For 18 crystals of two elements we compute the volume per atom and density with PBE in VASP. The table gives the values. The column for the mean atomic mass follows from each formula and needs no calculation.

| crystal | structure | volume per atom (Å³) | density (g/cm³) | mean atomic mass (u) |
|---|---|---|---|---|
| PdBr | P2_13 | 25.63 | 6.0 | 93.2 |
| KZr2 | P6/mmm | 28.56 | 4.3 | 73.8 |
| GdRe3 | Cu3Au type | 17.49 | 17.0 | 179.0 |
| KH3 | Cu3Au type | 13.86 | 1.3 | 10.5 |
| PtSn2 | fluorite | 23.43 | 10.2 | 144.2 |
| PbO | wurtzite | 22.35 | 8.3 | 111.6 |
| CuW | WC type | 14.41 | 14.3 | 123.7 |
| Si3B4 | P-62m | 13.22 | 2.3 | 18.2 |
| Sm3Ta | Cu3Au type | 28.19 | 9.3 | 158.0 |
| FeSi | rock salt | 13.08 | 5.3 | 42.0 |
| ZnS | P3m1 | 20.19 | 4.0 | 48.7 |
| W3Ge | ReO3 type | 25.06 | 10.3 | 156.0 |
| RuAs3 | Fm-3m | 16.53 | 8.2 | 81.5 |
| Re3Pb | Cu3Au type | 16.89 | 18.8 | 191.5 |
| BiTe3 | P4mm | 55.12 | 4.5 | 147.9 |
| KCl | P6_3/mmc | 39.83 | 1.6 | 37.3 |
| Be5H | P-62m | 7.56 | 1.7 | 7.7 |
| Na3Nb | Cu3Au type | 26.49 | 2.5 | 40.5 |

The table shows a tendency for the mean atomic mass to increase with the density. A comparison of PbO and BiTe3 runs against this tendency. PbO has the higher density of the two (8.3 g/cm³ against 4.5 g/cm³), while its mean atomic mass (111.6 u) is lower than that of BiTe3 (147.9 u). Although BiTe3 has the heavier atoms, its density is lower than that of PbO. Each atom in BiTe3 occupies 55.12 Å³, compared with 22.35 Å³ in PbO, and this larger volume outweighs the extra mass. The mean density is 2.4 g/cm³ among the 3 crystals that contain potassium and 8.2 g/cm³ among the others.